## Crystals that contain oxygen and their computed bulk modulus, shear modulus, maximum zone-centre phonon frequency without LO shift and transverse speed of sound

These are my PET-OMAD-S results from UPET 0.3.1 for 8 crystals that contain oxygen, listing the bulk modulus, shear modulus, maximum zone-centre phonon frequency without LO shift and transverse speed of sound of each.

```
crystal       structure  bulk modulus (GPa)  shear modulus (GPa)  max. phonon at Γ, no LO shift (cm⁻¹)  transverse speed of sound (km/s)
BaO         zinc blende                  50                 3.01                                 267.9                               0.8
CdO            wurtzite                 102                13.03                                 419.3                               1.4
MoPbO4           I4_1/a                  70                24.79                                 848.4                               1.9
Hf4C3O             Cmmm                 229               150.40                                 666.0                               3.4
NbVO5                Cc                 105                59.09                                 940.9                               3.5
WO3              P4/nmm                 173                94.71                                1023.7                               3.7
La3Ge2N3O4        I-4m2                 202               104.78                                 817.7                               3.8
ReW3O12           Im-3m                 237               124.74                                 992.0                               4.2
```

I get the highest shear modulus for Hf4C3O, 150.40 GPa, and the lowest shear modulus for BaO, 3.01 GPa. The bulk modulus and the shear modulus follow each other fairly well: a higher bulk modulus mostly means a higher shear modulus, with some exceptions. It doesn't hold for every pair. For CdO I get a bulk modulus of 102 GPa and a shear modulus of 13.03 GPa, for MoPbO4 a bulk modulus of 70 GPa and a shear modulus of 24.79 GPa, so CdO has the higher bulk modulus but its shear modulus is lower.